Maximum atomic spin moment and lattice parameter a for crystals of the Cu3Au type

This page collects calculated maximum atomic spin moment and lattice parameter a for 16 crystals of the Cu3Au type. The calculations used PBEsol as implemented in VASP 6.6.1. The column for mean atomic mass is taken from the formula of each crystal rather than calculated.

```
crystal  max. spin moment of an atom (μB)   a (Å)  mean atomic mass (u)
Co3W                                 0.23  3.5495                 90.16
Fe3W                                 0.67  3.5703                 87.84
HfCo3                                0.98  3.6650                 88.82
TmAl3                                1.32  4.1825                 62.47
VPt3                                 1.39  3.8683                159.05
CoAu3                                1.63  3.9636                162.46
CoNi3                                1.68  3.4635                 58.75
Mn3Sb                                1.98  3.7586                 71.64
Fe3Cu                                1.98  3.5159                 57.77
MnCo3                                2.17  3.4358                 57.93
ErTl3                                2.40  4.6967                195.10
Fe3Au                                2.50  3.7022                 91.13
NdGa3                                3.00  4.2597                 88.35
FePd3                                3.25  3.8253                 93.78
EuSn3                                6.51  4.6734                127.02
GdRu3                                6.71  3.9917                115.11
```

The largest lattice parameter a in the table belongs to ErTl3 (4.6967 Å), the smallest to MnCo3 (3.4358 Å). The lattice parameter a mostly follows the mean atomic mass. A crystal whose mean atomic mass is higher usually also has a larger lattice parameter a. An exception appears with Fe3Au, whose mean atomic mass of 91.13 u exceeds that of TmAl3 (62.47 u). Its lattice parameter a, 3.7022 Å, is nevertheless smaller than that of TmAl3, 4.1825 Å. The 5 crystals that contain cobalt have a mean lattice parameter a of 3.6155 Å, the others one of 4.0041 Å.